# Calculated formation energy, mean nearest-neighbour distance and minimum direct gap for crystals that contain tungsten

Below are formation energy, mean nearest-neighbour distance and minimum direct gap of 9 crystals that contain tungsten. They come from LDA calculations run in GPAW.

| crystal | structure | formation energy (eV/atom) | mean nearest-neighbour distance (Å) | minimum direct gap (eV) |
|---|---|---|---|---|
| K2WSnF12 | Cmmm | −2.8890 | 1.961 | 2.3 |
| K2WGeF12 | Cmmm | −2.8866 | 1.895 | 1.9 |
| K2WPbF12 | Cmmm | −2.6933 | 2.005 | 2.4 |
| BeWO4 | F-43m | −2.6104 | 1.628 | 5.2 |
| GaWBiO6 | P312 | −2.1350 | 1.964 | 1.5 |
| WS2 | R3m | −1.0439 | 2.385 | 2.0 |
| WMoSe2S2 | P3m1 | −0.8637 | 2.444 | 1.5 |
| WMoSe3S | Cm | −0.7754 | 2.443 | 1.3 |
| W2TeSe2S | P3m1 | −0.5635 | 2.502 | 1.0 |

BeWO4 has the largest minimum direct gap in the table, at 5.2 eV. W2TeSe2S has the smallest, at 1.0 eV. The minimum direct gap and the formation energy tend to move in opposite directions. The tendency does not hold for BeWO4 and K2WSnF12. BeWO4 has a larger minimum direct gap (5.2 eV vs. 2.3 eV). Its formation energy is nonetheless higher (−2.6104 eV/atom vs. −2.8890 eV/atom). Averaged over the 3 crystals that contain selenium, the minimum direct gap is 1.3 eV. The remaining crystals give 2.5 eV.